### Calculated volume per atom and density: crystals that contain tin

The table lists volume per atom and density for 14 crystals that contain tin, calculated with r2SCAN in the unnamed plane-wave code.

\begin{tabular}{lrrr}
\hline
crystal & structure & volume per atom (Å³) & density (g/cm³) \\
\hline
SnSb2 & Pn-3m & 43.68 & 4.6 \\
SnSe & wurtzite & 34.42 & 4.8 \\
BeSnSb2 & P3m1 & 28.36 & 5.4 \\
Sn2P & rutile & 28.01 & 5.3 \\
SnS & Pnma & 24.31 & 5.1 \\
Sn3P2 & P-3m1 & 24.24 & 5.7 \\
Si3Sn & P-4m2 & 23.43 & 3.6 \\
SnP2 & P6/mmm & 19.92 & 5.0 \\
TaSn & P4/mmm & 19.62 & 12.7 \\
Nb3Sn & Fm-3m & 18.69 & 8.8 \\
SnO & NiAs type & 16.28 & 6.9 \\
SnO2 & Cmce & 13.89 & 6.0 \\
SnO2 & R3m & 12.95 & 6.4 \\
SnO2 & fluorite & 10.84 & 7.7 \\
\hline
\end{tabular}

Volume per atom ranges from 10.84 Å³ for SnO2 (fluorite) to 43.68 Å³ for SnSb2. Crystals with a higher density mostly have a smaller volume per atom. One exception: BeSnSb2, with density 5.4 g/cm³, has a volume per atom of 28.36 Å³, while Si3Sn, with density 3.6 g/cm³, has 23.43 Å³. So BeSnSb2 has the higher density but its volume per atom is larger. Mean atomic mass: 92.81 u for BeSnSb2, 50.74 u for Si3Sn. This explains why BeSnSb2 is denser than Si3Sn even though its volume per atom is larger, because density equals mean atomic mass over volume per atom. The 4 crystals that contain oxygen have a mean volume per atom of 13.49 Å³, the others one of 26.47 Å³.